Defect formation energy, outward shift of the neighbours and maximum shift of a host atom for a set of point defects in crystals that contain antimony

Each of the 7 point defects in crystals that contain antimony in the table was calculated with PET-OMat-S using UPET 0.3.1, and the columns give their defect formation energy, outward shift of the neighbours and maximum shift of a host atom.

| crystal | crystal structure | defect | defect formation energy (eV) | mean outward shift of neighbours (Å) | max. shift of a host atom (Å) |
|---|---|---|---|---|---|
| Bi2Sb2Te3Se3 | – | Te-on-Se antisite (next to 1 Bi and 2 Sb), sheet, cell of 20 atoms | 0.106 | 0.038 | 0.055 |
| Sb6Te8Se | Cm | Sb vacancy (site 6 of 6), cell of 29 atoms | 1.687 | 0.005 | 0.204 |
| NiSbSe | P2_13 | Se-on-Ni antisite, cell of 24 atoms | 1.713 | 0.242 | 0.261 |
| AlInSbP | P3m1 | P vacancy, cell of 35 atoms | 2.517 | -0.196 | 0.444 |
| In4SbAsP2 | Amm2 | In-on-Sb antisite, cell of 32 atoms | 1.252 | 0.006 | 0.428 |
| Li3Sb | Fm-3m | Li vacancy (next to 8 Li), cell of 31 atoms | -0.104 | -0.146 | 0.146 |
| Ga3SbAs2 | P3m1 | Ga vacancy (site 2 of 6), cell of 35 atoms | 2.826 | -0.145 | 0.266 |

The largest maximum shift of a host atom in the table belongs to the P vacancy in AlInSbP (0.444 Å), the smallest to the Te-on-Se antisite in Bi2Sb2Te3Se3 (0.055 Å). As a rule, though not always, a crystal with a higher defect formation energy also has a larger maximum shift of a host atom.

An exception is found in the Se-on-Ni antisite in NiSbSe and the In-on-Sb antisite in In4SbAsP2, where the crystal with the higher defect formation energy, the Se-on-Ni antisite in NiSbSe (1.713 eV against 1.252 eV), has the smaller maximum shift of a host atom, 0.261 Å against 0.428 Å. Averaged over the 3 crystals that contain selenium, the maximum shift of a host atom is 0.173 Å. For the remaining crystals the mean is 0.321 Å. Each defect is neutral, and its energy is given for atoms exchanged with the pure elements.